# Crystals of space group I4mm: density of states near the Fermi level and formation energy

The table below lists the density of states near the Fermi level and formation energy of 14 crystals of space group I4mm, calculated with r2SCAN in the unnamed plane-wave code. The calculations say nothing about whether all of these crystals can be made. A number of them are known only in theory.

| crystal | DOS within 0.2 eV of the Fermi level (states/eV per atom) | formation energy (eV/atom) |
|---|---|---|
| ZrHfTiN3 | 0.3 | -1.90 |
| SrLaCuO4 | 0.3 | -2.48 |
| CuRh2Mo2 | 0.7 | -0.05 |
| Al3NiRu | 0.3 | -0.66 |
| HfTaNbC3 | 0.3 | -0.87 |
| LiLaSi3 | 0.3 | -0.34 |
| MoSiC | 0.6 | 0.44 |
| LaAl3Pt | 0.5 | -0.93 |
| HfTiNbN3 | 0.3 | -1.66 |
| NbVMo | 1.0 | -0.07 |
| LaZnNi2Si | 0.8 | -0.53 |
| SrZn3Ga | 0.4 | -0.33 |
| LaNi2SiBi | 0.6 | -0.58 |
| Ti3TaGe2 | 0.7 | -0.56 |

At 0.44 eV/atom, the formation energy of MoSiC is the highest listed here. The lowest value, -2.48 eV/atom, is that of SrLaCuO4. Crystals with a higher density of states near the Fermi level mostly also have a higher formation energy.

LaAl3Pt goes against this trend. Its density of states near the Fermi level is higher than that of LiLaSi3, 0.5 states/eV per atom against 0.3 states/eV per atom. Yet its formation energy is lower, -0.93 eV/atom against -0.34 eV/atom. A further case of this kind is LaZnNi2Si compared with MoSiC. Although LaZnNi2Si has the higher density of states near the Fermi level of the two, at 0.8 states/eV per atom against 0.6 states/eV per atom, its formation energy is lower, at -0.53 eV/atom against 0.44 eV/atom. The 3 crystals that contain molybdenum have a mean formation energy of 0.11 eV/atom, and the others one of -0.99 eV/atom.